The table below gives ionisation energy, band gap and electron affinity for 9 films with (010) faces, calculated with PBE using SIESTA. The crystal structures were relaxed beforehand with a different method, PBEsol.

| crystal | crystal structure | film | ionisation energy (eV) | band gap (eV) | electron affinity (eV) |
|---|---|---|---|---|---|
| La3YO6(010) | Cm | 5.8 Å | 3.6 | 3.1 | 0.5 |
| ZrHfO4(010) | P2_1/m | 7.1 Å | 5.6 | 3.5 | 2.1 |
| Pb3TeSe2(010) | P2_1/m | 4.4 Å | 4.7 | 1.5 | 3.2 |
| YTlBr4(010) | Cmmm | 10.5 Å | 6.5 | 3.1 | 3.5 |
| Zn2CdHgS4(010) | Cm | 7.9 Å | 5.9 | 2.1 | 3.7 |
| SnS(010) | Pnma | 8.0 Å | 5.0 | 1.1 | 4.0 |
| Zn3CdO4(010) | Cm | 5.0 Å | 5.8 | 1.5 | 4.3 |
| PdPtSe4(010) | P2_1/c | 8.9 Å | 4.7 | 0.3 | 4.4 |
| PtI2(010) | P2_1/c | 17.0 Å | 5.4 | 0.5 | 5.0 |

Of the crystals listed, ZrHfO4(010) has the largest band gap (3.5 eV) and PdPtSe4(010) the smallest (0.3 eV). As a rule, the electron affinity is smaller where the band gap is larger. This is a tendency, not a strict law.

Compare Zn2CdHgS4(010) with Pb3TeSe2(010). Although Zn2CdHgS4(010) has the larger band gap (2.1 eV, against 1.5 eV), its electron affinity of 3.7 eV is larger than the 3.2 eV of Pb3TeSe2(010). Of the crystals in the table, 3 contain oxygen. Their band gap averages 2.7 eV, while the other crystals average 1.4 eV.